Listed below are 7 films that contain arsenic together with their electron affinity, minimum direct gap and ionisation energy. These values were obtained from calculations with revPBE+D3(BJ) performed in CP2K. Structural relaxation had been carried out separately, with PBEsol, prior to these calculations.

```
crystal,crystal structure,film,electron affinity (eV),minimum direct gap (eV),ionisation energy (eV)
Al5SbAs4(11-20),R3m,4.1 Å,3.732,1.96,5.580
Ga3InAs2P2(010),Cm,8.0 Å,3.773,1.57,4.993
GaIn3AsN3(11-20),P3m1,3.6 Å,3.822,1.52,5.289
Al2Ga2InAs5(100),I-4m2,4.1 Å,3.517,1.45,4.970
AlInBAs3(100),Imm2,3.8 Å,3.829,0.61,4.437
GaAlAs2(11-20),R3m,6.0 Å,4.833,0.47,5.114
Sb2AsS2(110),C2/m,14.7 Å,4.821,0.42,5.083
```

Crystals with a larger minimum direct gap generally had a smaller electron affinity. An exception to this tendency was Ga3InAs2P2(010): its minimum direct gap was larger than that of Al2Ga2InAs5(100) (1.57 eV against 1.45 eV), yet its electron affinity was larger (3.773 eV against 3.517 eV).